**Calculated minimum direct gaps of crystals that contain magnesium**

The table lists the minimum direct gaps of 9 crystals that contain magnesium, calculated with G0W0@PBE in ABINIT. Atomic positions and cell parameters were taken from earlier relaxations with LDA. The column of mean atomic masses follows from the formulas and requires no calculation of the crystals.

```
crystal    structure  minimum direct gap (eV)  mean atomic mass (u)
MgTe        P6_3/mmc                     1.62                 75.95
KMgSb         P4/nmm                     2.18                 61.72
MgZrO3          P4mm                     3.64                 32.71
MgTe     zinc blende                     3.85                 75.95
MgZnO2         P-4m2                     3.87                 30.42
Mg3SeS2        P-3m1                     4.29                 36.00
MgZnO2        P4/mmm                     4.81                 30.42
MgBe2N2        P-3m1                     7.05                 14.07
MgO        rock salt                     7.65                 20.15
```

With 7.65 eV, the minimum direct gap of MgO is the largest in the set. With 1.62 eV, that of MgTe (P6_3/mmc) is the smallest. In general, the mean atomic mass is lower where the minimum direct gap is larger. Although the minimum direct gap of MgTe (zinc blende) (3.85 eV) is larger than that of KMgSb (2.18 eV), the mean atomic mass of MgTe (zinc blende) (75.95 u) is higher than that of KMgSb (61.72 u).